## Calculated ionisation energy and band gap of films that contain carbon

I've put the ionisation energy and band gap of 13 films that contain carbon into the table below. The figures come from HSE06@PBE calculations run in GPAW. The structures had already been relaxed with r2SCAN before any of these calculations.

| crystal | crystal structure | film | ionisation energy (eV) | band gap (eV) |
|---|---|---|---|---|
| Na5LiC6(010) | Imm2 | 6.1 Å | 5.583 | 4.595 |
| HfSiC2(11-20) | P3m1 | 6.7 Å | 4.133 | 1.929 |
| SnC(110) | zinc blende | 5.4 Å, H-capped | 5.145 | 3.059 |
| BaMgC2O6(11-20) | R-3m | 5.0 Å | 7.856 | 5.759 |
| Rb2PdC2(11-20) | P-3m1 | 10.7 Å | 3.192 | 2.014 |
| Na2PtC2(11-20) | P-3m1 | 4.5 Å | 3.518 | 1.548 |
| LiHC2O2(010) | P-1 | 4.7 Å | 7.284 | 4.449 |
| K4HfCS6(010) | Imm2 | 17.0 Å | 5.243 | 2.719 |
| MgAl2C2(10-11) | P-3m1 | 7.9 Å | 4.056 | 2.211 |
| CaC2(110) | I4/mmm | 16.2 Å | 5.809 | 2.720 |
| MgCd2C3N6(010) | C2/m | 5.2 Å | 5.833 | 3.422 |
| GeSiC2(100) | P-4m2 | 4.7 Å, H-capped | 5.494 | 3.697 |
| LaCO(010) | C2/m | 7.9 Å | 5.421 | 4.482 |

BaMgC2O6(11-20) has the highest ionisation energy in the table, at 7.856 eV, and Rb2PdC2(11-20) the lowest, at 3.192 eV. On the whole, crystals with a higher ionisation energy also have a larger band gap, though not without exceptions. There are exceptions, such as CaC2(110) compared with LaCO(010). The ionisation energy is higher for CaC2(110), at 5.809 eV rather than 5.421 eV, and yet the band gap is smaller, at 2.720 eV rather than 4.482 eV. LiHC2O2(010) is another exception: its ionisation energy is higher than that of Na5LiC6(010) (7.284 eV against 5.583 eV), yet its band gap is smaller (4.449 eV against 4.595 eV). The mean ionisation energy is 6.854 eV for the 3 crystals that contain oxygen and 4.801 eV for all the others.